**Calculated elastic constant C33, volume per atom and Debye temperature for a set of crystals of three elements**

We report the elastic constant C33, volume per atom and Debye temperature of 12 crystals of three elements. All values were obtained from PET-MAD-S 1.6 calculations performed with UPET.

\begin{tabular}{lrrr}
\hline
crystal & C33 (GPa) & volume per atom (Å³) & elastic Debye temperature (K) \\
\hline
Cd5Te4Se (I-4) & 48 & 33.88 & 156.8 \\
GeSn2Pb (P-4m2) & 59 & 33.63 & 174.8 \\
NaAgSe (P4/nmm) & 63 & 21.93 & 211.8 \\
ZnCdSe2 (P-4m2) & 75 & 25.63 & 224.4 \\
LaZn3Si2 (P6/mmm) & 146 & 18.12 & 275.2 \\
Zr2AlSb3 (P-4m2) & 163 & 22.84 & 315.7 \\
MgHfSi (P6\_3/mmc) & 195 & 17.53 & 374.6 \\
WS2O (P6/mmm) & 410 & 22.30 & 431.7 \\
Ta2Nb3C5 (R-3m) & 345 & 11.25 & 517.8 \\
Ti2Ta3C5 (I4/mmm) & 568 & 10.77 & 582.5 \\
Re2MoO9 (P-3m1) & 325 & 13.28 & 603.4 \\
YSc2N3 (I4/mmm) & 357 & 12.54 & 763.8 \\
\hline
\end{tabular}

- Among the crystals considered, Cd5Te4Se has the largest volume per atom (33.88 Å³), while Ti2Ta3C5 has the smallest (10.77 Å³).
- A higher Debye temperature is, for the most part, accompanied by a smaller volume per atom.
- This tendency is not without exceptions. Although Zr2AlSb3 has the higher Debye temperature (315.7 K against 211.8 K for NaAgSe), its volume per atom of 22.84 Å³ is larger than that of NaAgSe, 21.93 Å³.
- The mean volume per atom is 27.15 Å³ for the 3 crystals that contain selenium and 18.03 Å³ for all others.